Table of density of states near the Fermi level and work function for films that contain titanium

What follows is a table of density of states near the Fermi level and work function for 10 films that contain titanium, computed with VASP at the PBEsol level.

```
crystal	crystal structure	film	DOS within 0.2 eV of the Fermi level (states/eV per atom)	work function (eV)
TiRuGe(001)	P4/nmm	12.1 Å	0.5	3.91
ZrTi4N5(100)	C2/m	8.8 Å	0.4	3.85
HfTiSi2Ge2(110)	F222	8.6 Å	0.6	4.16
Ti2SiGe3(001)	P2/c	6.5 Å	0.8	4.11
TiW2CN2(11-20)	P-6m2	5.7 Å	0.7	4.38
HfTiN2(010)	Pmmn	8.7 Å	0.4	2.45
TiVSi4(110)	F222	8.1 Å	0.6	4.20
Ti4Al3(0001)	–	11 Å, Al at the surface	1.0	4.37
TiTaAl2Ru4(11-20)	R-3m	6.4 Å	0.7	4.65
TiTaAl2(110)	Pmmm	9.3 Å	0.9	4.56
```

Among the crystals listed, the largest work function belongs to TiTaAl2Ru4(11-20) (4.65 eV) and the smallest work function to HfTiN2(010) (2.45 eV). A higher density of states near the Fermi level mostly goes together with a larger work function in this set, with some exceptions. Set against TiTaAl2Ru4(11-20), Ti4Al3(0001) breaks the pattern: with 1.0 states/eV per atom its density of states near the Fermi level is higher than the 0.7 states/eV per atom of TiTaAl2Ru4(11-20), but with 4.37 eV its work function is smaller than the 4.65 eV of TiTaAl2Ru4(11-20). A further exception is Ti2SiGe3(001), which has a higher density of states near the Fermi level than TiVSi4(110) (0.8 states/eV per atom against 0.6 states/eV per atom), yet its work function, at 4.11 eV, is smaller than that of TiVSi4(110), which is 4.20 eV. For the 3 crystals that contain nitrogen, the mean work function comes to 3.56 eV, against 4.28 eV for the other entries.